**Computed density and effective electron mass for crystals of space group P-3m1**

The table lists the density and effective electron mass of 11 crystals of space group P-3m1, calculated with PBEsol in Quantum ESPRESSO.

```
crystal     density (g/cm³)  electron mass (mₑ)
Mg2CdN2                4.98               0.100
MgZn2P2                4.26               0.206
RbAgBr2                4.92               0.278
ScGa3O6                5.47               0.298
CaZn2P2                4.20               0.325
SrCa2Te3               4.66               0.328
Li2AlGaO4              3.52               0.386
Cs2PdC2                4.67               0.451
ScIn2Cu3O6             5.89               0.523
SrCa2Sb2               3.90               0.536
Ba3Nb2PbO9             6.68               1.255
```

The highest density belongs to Ba3Nb2PbO9 (6.68 g/cm³), the lowest to Li2AlGaO4 (3.52 g/cm³). The data give no clear link between the density and the effective electron mass. A mean density of 5.39 g/cm³ is found for the 4 crystals that contain oxygen, against 4.51 g/cm³ for all others.